The data set covers 18 point defects in crystals that contain germanium. Their maximum gap near the Fermi level and defect formation energy are computed values, from PBEsol calculations run in Quantum ESPRESSO 7.5.

```
crystal    crystal structure                                                                                        defect  max. gap near the Fermi level (eV)  defect formation energy (eV)
Si4Ge                     C2                                                              O interstitial, cell of 31 atoms                                 0.6                          -2.7
Ge2SnN4                 Imma                                                           Ge-on-Sn antisite, cell of 28 atoms                                 0.8                          -0.9
SiGe                      Pm                                             Ge-on-Si antisite (site 4 of 4), cell of 32 atoms                                 0.2                           0.0
Si3Ge5                    Cm                                             Ge-on-Si antisite (site 2 of 3), cell of 32 atoms                                 0.4                           0.0
GeSnO4                  Pnc2                                                           Sn-on-Ge antisite, cell of 24 atoms                                 1.6                           0.2
GeO2                  P3_221                                                              F interstitial, cell of 28 atoms                                 2.2                           0.4
MgGeN2                  P3m1                                                           Mg-on-Ge antisite, cell of 36 atoms                                 0.7                           0.6
GeAsSe                     –                                                           Se vacancy, sheet, cell of 23 atoms                                 1.3                           1.3
SiGeSnN4                  Cc                                                     N vacancy (site 1 of 4), cell of 27 atoms                                 0.7                           2.1
Si13Ge                    Cm                                                             Ge interstitial, cell of 29 atoms                                 0.4                           3.3
GeSn3O8                 Immm                                                     O vacancy (site 3 of 3), cell of 23 atoms                                 0.9                           3.9
Si2GeN4                   Cc                                                              N interstitial, cell of 29 atoms                                 1.2                           3.9
SiGeO4                  Cmmm  O vacancy (next to 2 Ge and 1 Si), −1.5% biaxial strain in the (001) plane, cell of 23 atoms                                 2.1                           5.0
Mg4SiGeO8               P3m1                                             Si-on-Mg antisite (site 1 of 2), cell of 28 atoms                                 1.9                           5.1
In2SiGeO7                 Cm                                                     O vacancy (site 4 of 5), cell of 32 atoms                                 1.5                           5.3
Hf2SiGeO8              I-4m2                                                    O vacancy (next to 1 Si), cell of 35 atoms                                 2.6                           5.8
Si3Ge3N8                  C2                                                    Ge vacancy (site 2 of 2), cell of 27 atoms                                 2.3                           8.6
NaTaGeO5                C2/c                                                                  Ta vacancy, cell of 31 atoms                                 2.3                          18.9
```

Crystals with a larger maximum gap near the Fermi level generally also have a higher defect formation energy, although the pattern is not without exceptions. The F interstitial in GeO2 and the O vacancy in GeSn3O8 go against this tendency. The maximum gap near the Fermi level of the F interstitial in GeO2 is larger (2.2 eV compared with 0.9 eV), but its defect formation energy, at 0.4 eV, is lower than the 3.9 eV of the O vacancy in GeSn3O8. Of the crystals in the table, 8 contain oxygen. Their mean maximum gap near the Fermi level is 1.9 eV, whereas the others average 0.9 eV.